### Calculated bulk modulus, Poisson's ratio and mean nearest-neighbour distance of crystals that contain chlorine

The following table reports calculated bulk modulus, Poisson's ratio and mean nearest-neighbour distance for 10 crystals that contain chlorine. The calculations were made with SevenNet-0+D3(BJ), and SevenNet 0.13.0 was used throughout.

| crystal | structure | bulk modulus (GPa) | Poisson's ratio | mean nearest-neighbour distance (Å) |
|---|---|---|---|---|
| BeCl2 | Ibam | 9.7 | 0.2154 | 2.02 |
| BeBrCl | Ima2 | 10.8 | 0.2285 | 2.07 |
| SbI3Cl3F5 | P1 | 10.3 | 0.3703 | 2.13 |
| SbI3Cl7F | P1 | 8.7 | 0.3145 | 2.36 |
| ZnCdCl4 | P2/m | 20.7 | 0.2940 | 2.50 |
| Sc2Br3Cl3 | R3 | 11.6 | 0.2455 | 2.55 |
| MgCd2Cl6 | P-31m | 18.9 | 0.2865 | 2.55 |
| Mg2Br3Cl | P2/m | 16.6 | 0.2630 | 2.60 |
| Bi4S4ICl3 | Pm | 22.8 | 0.3384 | 2.75 |
| Cs2GePbCl6 | Fm-3m | 26.5 | 0.3365 | 2.90 |

Taken as a whole, the table shows a larger mean nearest-neighbour distance for crystals whose bulk modulus is higher. The tendency does not hold for BeBrCl and SbI3Cl7F. With a bulk modulus of 10.8 GPa, BeBrCl lies above SbI3Cl7F at 8.7 GPa, yet the mean nearest-neighbour distance of BeBrCl is smaller, with 2.07 Å against 2.36 Å.